**Computed values for crystals of two elements: band gaps**

For 15 crystals of two elements, the band gaps were calculated with B3PW91, using PySCF, and are collected in the table below. These calculations use structures that had already been relaxed with PBEsol. Note on the mass column: these values follow from the formulas and are not calculated results.

```json
[
  {"crystal": "HgS", "structure": "P6_3mc", "mean atomic mass (u)": 116, "band gap (eV)": 0.0},
  {"crystal": "Si7Sn", "structure": "Pm", "mean atomic mass (u)": 39, "band gap (eV)": 1.0},
  {"crystal": "PbS", "structure": "rock salt", "mean atomic mass (u)": 120, "band gap (eV)": 1.2},
  {"crystal": "SiGe3", "structure": "P-4m2", "mean atomic mass (u)": 61, "band gap (eV)": 1.4},
  {"crystal": "Si2Ge", "structure": "P-3m1", "mean atomic mass (u)": 43, "band gap (eV)": 1.6},
  {"crystal": "InP", "structure": "wurtzite", "mean atomic mass (u)": 73, "band gap (eV)": 1.8},
  {"crystal": "WO3", "structure": "P4/nmm", "mean atomic mass (u)": 58, "band gap (eV)": 1.9},
  {"crystal": "AgCl", "structure": "wurtzite", "mean atomic mass (u)": 72, "band gap (eV)": 2.6},
  {"crystal": "TlCl", "structure": "CsCl type", "mean atomic mass (u)": 120, "band gap (eV)": 3.0},
  {"crystal": "BaSe", "structure": "rock salt", "mean atomic mass (u)": 108, "band gap (eV)": 3.2},
  {"crystal": "Rb2S", "structure": "antifluorite", "mean atomic mass (u)": 68, "band gap (eV)": 3.5},
  {"crystal": "SrO", "structure": "NiAs type", "mean atomic mass (u)": 52, "band gap (eV)": 4.9},
  {"crystal": "KBr", "structure": "rock salt", "mean atomic mass (u)": 60, "band gap (eV)": 6.2},
  {"crystal": "CsF", "structure": "CsCl type", "mean atomic mass (u)": 76, "band gap (eV)": 8.5},
  {"crystal": "KF", "structure": "rock salt", "mean atomic mass (u)": 29, "band gap (eV)": 8.8}
]
```

The largest band gap belongs to KF, at 8.8 eV. The smallest band gap belongs to HgS, at 0.0 eV. The mean atomic mass does not rise or fall with the band gap in any consistent manner here. Averaged over the 3 crystals that contain silicon, the band gap comes to 1.3 eV, compared with 3.8 eV for the rest.